### Band gap and ionisation energy for a set of films with (110) faces

For 8 films with (110) faces, the band gap and ionisation energy were calculated with VASP at the LDA level and are given in the table. The calculations used crystal structures relaxed with PBE.

| crystal | crystal structure | film | band gap (eV) | ionisation energy (eV) |
|---|---|---|---|---|
| InSb(110) | zinc blende | 7.0 Å | 0.3 | 4.82 |
| GaAs(110) | zinc blende | 16.3 Å | 0.5 | 5.09 |
| Pb2SeS(110) | P4/mmm | 9.2 Å | 0.6 | 4.73 |
| Ca3BN3(110) | P4/mmm | 5.1 Å | 0.9 | 3.24 |
| SnS(110) | Pnma | 9.5 Å | 0.9 | 5.42 |
| CdBiS2Br(110) | C2/m | 7.8 Å | 1.9 | 6.39 |
| BN(110) | zinc blende | 12.8 Å | 2.4 | 6.99 |
| AlN(110) | zinc blende | 15.6 Å | 2.7 | 5.95 |

With 2.7 eV, AlN(110) has the largest band gap in the table, while InSb(110) has the smallest, 0.3 eV. A higher ionisation energy usually goes together with a larger band gap in this table. The trend is broken by GaAs(110) and Ca3BN3(110). With 5.09 eV, GaAs(110) has a higher ionisation energy than Ca3BN3(110) with 3.24 eV, but the band gap of GaAs(110) (0.5 eV) is smaller than that of Ca3BN3(110) (0.9 eV). For the 3 crystals that contain nitrogen, the mean band gap is 2.0 eV. The rest have a mean of 0.8 eV.